We report the gap between filled and empty levels and maximum atomic spin moment of 6 point defects in crystals that contain oxygen. All values were obtained from r2SCAN+D3(BJ)-ATM calculations performed with the unnamed plane-wave code. The crystal structures were relaxed beforehand with HSE06.

| crystal | crystal structure | defect | gap between filled and empty levels (eV) | max. spin moment of an atom (μB) |
|---|---|---|---|---|
| Ba2LaNbO6 | C2/m | P-doped, cell of 40 atoms | 0.793 | 0.50 |
| SnO2 | Pbcn | Ag-doped, cell of 24 atoms | 0.410 | 0.35 |
| Li7TaO6 | R3 | Zn-doped, cell of 28 atoms | 0.864 | 0.11 |
| BaLa2PdO5 | P4/mbm | P-doped, cell of 36 atoms | 0.360 | 0.31 |
| ZrO2 | Pca2_1 | Sb-doped, cell of 48 atoms | 0.607 | 0.19 |
| SrZrO3 | Pnma | 4.17% P | 0.950 | 0.49 |

No consistent trend connects the gap between filled and empty levels with the maximum atomic spin moment in the present data. Among the crystals considered, P-doped Ba2LaNbO6 has the largest maximum atomic spin moment (0.50 μB), while Zn-doped Li7TaO6 has the smallest (0.11 μB).